**Maximum atomic spin moment and substitution energy of point defects in crystals that contain zinc**

The table lists 11 point defects in crystals that contain zinc with their maximum atomic spin moment and substitution energy. All values were calculated with r2SCAN in VASP.

| crystal | crystal structure | defect | max. spin moment of an atom (μB) | substitution energy (eV) |
|---|---|---|---|---|
| ZnO | zinc blende | Pt-doped, cell of 32 atoms | 1.3 | 5.66 |
| MgZn5O6 | Cm | Ag-doped, cell of 36 atoms | 0.3 | 4.20 |
| Zn2GaNO2 | Cmc2_1 | Cd-doped, cell of 36 atoms | 0.3 | 3.97 |
| MgZnSe2 | P3m1 | As-doped, cell of 36 atoms | 0.2 | 2.55 |
| ZnGeN2 | P3m1 | Sb-doped, cell of 36 atoms | 0.2 | 2.33 |
| MgZnCd2Te4 | Amm2 | Bi-doped, cell of 32 atoms | 0.3 | 2.30 |
| ZnAlInO4 | Imma | Ni-doped, cell of 28 atoms | 0.8 | 1.40 |
| Cu2ZnSnS4 | I-42m | Cr-doped, cell of 40 atoms | 3.6 | 0.71 |
| InGaZnO4 | R3m | Mg-doped, cell of 28 atoms | 0.1 | -0.11 |
| ZnAg2GeTe4 | I-4 | V-doped, cell of 32 atoms | 1.7 | -0.25 |
| Zn2Co3O8 | P6_3mc | Mg-doped, cell of 26 atoms | 0.7 | -2.50 |

We see no clear link between the maximum atomic spin moment and the substitution energy in these data. Of all crystals here, Cr-doped Cu2ZnSnS4 has the largest maximum atomic spin moment. Its value is 3.6 μB. The smallest maximum atomic spin moment belongs to Mg-doped InGaZnO4, with 0.1 μB. We treat the defects as neutral. Atoms are exchanged with the pure elements in the energies given.